Below are the outward shift of the neighbours, maximum gap near the Fermi level and defect formation energy of 6 silicon vacancies. All values were calculated with PBEsol in GPAW 26.7.0.

| crystal | crystal structure | defect | mean outward shift of neighbours (Å) | max. gap near the Fermi level (eV) | defect formation energy (eV) |
|---|---|---|---|---|---|
| Si5Ge3 | P3m1 | Si vacancy (site 4 of 5), cell of 31 atoms | 0.386 | 0.376 | 2.51 |
| Si4SnC5 | P3m1 | Si vacancy (site 2 of 4), cell of 39 atoms | 0.256 | 0.351 | 6.94 |
| SiC | wurtzite | Si vacancy, cell of 35 atoms | 0.180 | 1.553 | 7.47 |
| Si3N4 | P31c | Si vacancy (site 1 of 2), cell of 27 atoms | 0.472 | 2.627 | 9.77 |
| MgSiN2 | I-42d | Si vacancy, cell of 31 atoms | 0.333 | 2.268 | 11.77 |
| Si3Ge | R3m | Si vacancy (next to 3 Ge and 1 Si), cell of 27 atoms | -0.305 | 0.280 | 2.86 |

The outward shift of the neighbours of the Si vacancy in Si3N4, 0.472 Å, is the largest value in the table, and that of the Si vacancy in Si3Ge, -0.305 Å, is the smallest. Crystals with a larger maximum gap near the Fermi level mostly have a larger outward shift of the neighbours as well. The tendency does not hold for the Si vacancy in SiC and the Si vacancy in Si5Ge3. Although the maximum gap near the Fermi level of the Si vacancy in SiC is larger (1.553 eV against 0.376 eV), its outward shift of the neighbours is smaller (0.180 Å against 0.386 Å). All defects are neutral. Their energies refer to atoms exchanged with the pure elements.